The table lists net spin moment per atom and Fermi velocity for 10 crystals of two elements. All values were calculated with PBE in GPAW.

| crystal | net moment per atom (μB) | mean Fermi velocity (×10⁵ m/s) |
|---|---|---|
| Co3Ru (C2/m) | 1.0 | 2.42 |
| MnCo3 (P2/m) | 2.1 | 2.47 |
| FeN (NiAs type) | 0.8 | 3.77 |
| NiO (zinc blende) | 1.0 | 2.27 |
| Fe2Ni (I4/mmm) | 1.9 | 3.58 |
| NiCu (C2/m) | 0.1 | 2.38 |
| AgIr (R-3m) | 0.2 | 3.40 |
| CoCu (I4_1/amd) | 0.8 | 2.89 |
| MnO (P4_2/mmc) | 1.7 | 2.91 |
| CrRh3 (Cu3Au type) | 0.3 | 4.56 |

The Fermi velocity and the net spin moment per atom vary independently of each other in this set, as far as can be seen.